## Minimum direct gap and lattice parameter a for a set of crystals of space group Fm-3m that contain fluorine

For 11 crystals of space group Fm-3m that contain fluorine, the minimum direct gap and lattice parameter a below were calculated with vdW-DF-cx in SIESTA.

| crystal | minimum direct gap (eV) | a (Å) |
|---|---|---|
| K2NiF6 | 1.56 | 8.13 |
| Rb2NaYF6 | 6.76 | 8.93 |
| NaTl2RhF6 | 1.74 | 8.50 |
| CaHfF6 | 7.50 | 8.53 |
| CaZrF6 | 6.82 | 8.56 |
| CaTiF6 | 4.83 | 8.28 |
| K2NaRhF6 | 1.95 | 8.39 |
| Cs2NaYF6 | 7.19 | 9.09 |
| CaSnF6 | 5.07 | 8.53 |
| Rb2NaRhF6 | 1.91 | 8.50 |
| Na2NiF6 | 1.42 | 7.61 |

As a tendency, the minimum direct gap is larger where the lattice parameter a is larger. Rb2NaYF6 breaks this tendency: its lattice parameter a is larger than that of CaHfF6 (8.93 Å against 8.53 Å), yet its minimum direct gap is smaller (6.76 eV against 7.50 eV). A near-equal lattice parameter a (8.53 Å against 8.50 Å) does not give CaHfF6 and Rb2NaRhF6 a similar minimum direct gap. It is 7.50 eV for CaHfF6 and 1.91 eV for Rb2NaRhF6.